# Gap between filled and empty levels and maximum atomic spin moment calculated for point defects in crystals that contain oxygen

The following table summarizes the gap between filled and empty levels and maximum atomic spin moment of 9 point defects in crystals that contain oxygen, as calculated with Quantum ESPRESSO at the PBEsol level.

```
crystal     crystal structure                                      defect  gap between filled and empty levels (eV)  max. spin moment of an atom (μB)
Zr3SiO8                 P-43m                  Ga-doped, cell of 48 atoms                                     0.000                               0.0
NaLiTaNbO6                 R3                  Cd-doped, cell of 40 atoms                                     0.019                               0.1
TiGeO3                      –           Li-doped, sheet, cell of 30 atoms                                     0.528                               0.1
GaIn3Cu4O8              P-3m1  In vacancy (site 2 of 2), cell of 47 atoms                                     0.000                               0.2
ZnO                  P4_2/mnm                  Ag-doped, cell of 32 atoms                                     0.000                               0.3
Mg2SiO4                spinel            F interstitial, cell of 29 atoms                                     1.222                               0.5
Ba2SrTi3O9               Amm2                                     11.1% N                                     0.067                               0.6
Ta2O5                    Cmmm                                       10% N                                     0.396                               0.6
TiVAl2O6                  R-3          Al-on-V antisite, cell of 40 atoms                                     0.000                               1.8
```

The maximum atomic spin moment does not vary in any systematic way with the gap between filled and empty levels for these crystals.